Listed here are 8 point defects in crystals that contain selenium together with their maximum shift of a host atom and outward shift of the neighbours. The values come from PBE calculations run in VASP.

```
crystal    crystal structure                                                      defect  max. shift of a host atom (Å)  mean outward shift of neighbours (Å)
Cd5Se2S3                 R3m                   S vacancy (site 1 of 3), cell of 29 atoms                            0.7                                 -0.23
Zn4TeSe2S               P3m1                                Te vacancy, cell of 31 atoms                            0.6                                 -0.26
Cd3SeS2                 P3m1                                Se vacancy, cell of 23 atoms                            0.5                                 -0.25
Pb4SeS3                Pm-3m  Se-on-Pb antisite (next to 4 S and 2 Se), cell of 32 atoms                            0.4                                  0.03
Sb2Se3                     –           Se vacancy (site 2 of 3), sheet, cell of 29 atoms                            0.3                                 -0.13
ZnBeSe2                 P3m1                                Be vacancy, cell of 35 atoms                            0.2                                  0.06
HgAl2Se4              spinel                         Hg-on-Al antisite, cell of 28 atoms                            0.2                                  0.19
MgZnSe2               P6_3mc                                Mg vacancy, cell of 31 atoms                            0.1                                 -0.05
```

On the whole, the outward shift of the neighbours and the maximum shift of a host atom move in opposite directions: a larger outward shift of the neighbours mostly goes with a smaller maximum shift of a host atom. For the Be vacancy in ZnBeSe2 and the Mg vacancy in MgZnSe2, the relation is reversed. The outward shift of the neighbours of the Be vacancy in ZnBeSe2 is larger (0.06 Å against -0.05 Å), but its maximum shift of a host atom is larger (0.2 Å against 0.1 Å). At 0.19 Å, the outward shift of the neighbours of the Hg-on-Al antisite in HgAl2Se4 is the largest in the set. At the other end is the Te vacancy in Zn4TeSe2S, with -0.26 Å.